Calculated substitution energy, change in volume per atom and distance to the site's neighbours of indium-doped crystals

The table below lists the substitution energy, change in volume per atom and distance to the site's neighbours of 14 indium-doped crystals, as calculated with r2SCAN in VASP 6.6.1.

\begin{tabular}{lrrrrr}
\hline
crystal & crystal structure & defect & substitution energy (eV) & change in volume (\%) & mean distance to neighbours (Å) \\
\hline
NaSn5 & P-42\_1m & In-doped, cell of 24 atoms & 0.99 & 0.7 & 3.5972 \\
Hf2SnC & P6\_3/mmc & In-doped, cell of 32 atoms & -0.07 & 0.1 & 3.2026 \\
Mg2Cd3Ag3 & P-6m2 & In-doped, cell of 24 atoms & 0.04 & 0.8 & 3.0225 \\
PdTe & NiAs type & In-doped, cell of 32 atoms & 0.59 & 2.3 & 2.9456 \\
SnPb3S4 & P4/mmm & In-doped, cell of 32 atoms & 0.00 & -0.5 & 2.9173 \\
Ti3Al & P6\_3/mmc & In-doped, cell of 24 atoms & 0.55 & 1.5 & 2.9100 \\
AgSn2 & fluorite & In-doped, cell of 24 atoms & -0.30 & -0.4 & 2.9094 \\
RuGe & P2\_13 & In-doped, cell of 32 atoms & 1.96 & 1.9 & 2.8556 \\
ZnSnSb2 & I-42d & In-doped, cell of 32 atoms & -0.15 & -0.3 & 2.8194 \\
Mg2Ge & antifluorite & In-doped, cell of 48 atoms & 1.31 & 1.3 & 2.8091 \\
Ni3Pb2S2 & R-3m & In-doped, cell of 28 atoms & -0.36 & -0.9 & 2.8002 \\
Si4GeSn2C5 & Pm & In-doped, cell of 24 atoms & -0.39 & -0.2 & 2.3550 \\
KNiF3 & cubic perovskite & In-doped, cell of 30 atoms & 0.84 & 6.2 & 2.1143 \\
BeTeO4 & I-4 & In-doped, cell of 30 atoms & 3.67 & 8.4 & 2.0561 \\
\hline
\end{tabular}

The data indicate that change in volume per atom and substitution energy tend to increase together. A larger change in volume per atom is mostly accompanied by a higher substitution energy. One exception is In-doped PdTe, compared with In-doped Mg2Ge. Although the change in volume per atom of In-doped PdTe is larger (2.3 % against 1.3 %), its substitution energy (0.59 eV) is lower than that of In-doped Mg2Ge (1.31 eV). The highest substitution energy in the table belongs to In-doped BeTeO4 (3.67 eV). The lowest belongs to In-doped Si4GeSn2C5 (−0.39 eV). For the 6 crystals in the table that contain tin, the mean substitution energy amounts to 0.01 eV. The remaining crystals average 1.07 eV.

The energies listed are for neutral defects, where atoms are exchanged with the pure elements.